Using PET-OMat-S as implemented in UPET 0.3.1, the formation energy, elastic constant C12, mean nearest-neighbour distance and elastic constant C11 were computed for 13 crystals that contain zirconium. The table summarizes these values.

```
crystal      structure  formation energy (eV/atom)  C12 (GPa)  mean nearest-neighbour distance (Å)  C11 (GPa)
ZrTe         NiAs type                      -0.830         43                                2.936     145.82
LiZr4AlC2        P-6m2                      -0.533         57                                2.513     195.39
ZrCd2      cubic Laves                      -0.029         58                                3.007     143.00
ZrIn8           I4/mmm                       0.008         65                                3.206      22.01
ZrAl8           I4/mmm                      -0.120         66                                2.832     142.09
Zr4As4C         I4/mmm                      -0.441         74                                2.527     128.07
ZrWSi             P3m1                       0.031         89                                2.539     195.70
Zr2HfAl        Heusler                      -0.090         98                                3.009      81.58
ZrS             P4/nmm                      -1.478        119                                2.624     146.65
Zr2NbCN2         P-3m1                      -1.254        143                                2.283     438.92
Zr2CN           P4/mmm                      -1.417        149                                2.325     436.49
ScZrIr4          F-43m                      -0.730        172                                2.768     332.90
ZrMoN2            P312                      -0.918        180                                2.231     378.73
```

A higher elastic constant C11 usually goes together with a smaller mean nearest-neighbour distance in this table. A case that does not fit is that of ZrTe and Zr4As4C. The elastic constant C11 is 145.82 GPa for ZrTe and 128.07 GPa for Zr4As4C, and the mean nearest-neighbour distance is 2.936 Å and 2.527 Å, so the crystal with the higher elastic constant C11 here has the larger mean nearest-neighbour distance. Grouping the table shows a difference in elastic constant C11: a mean of 418.05 GPa for the 3 crystals that contain nitrogen, and 153.32 GPa for the rest.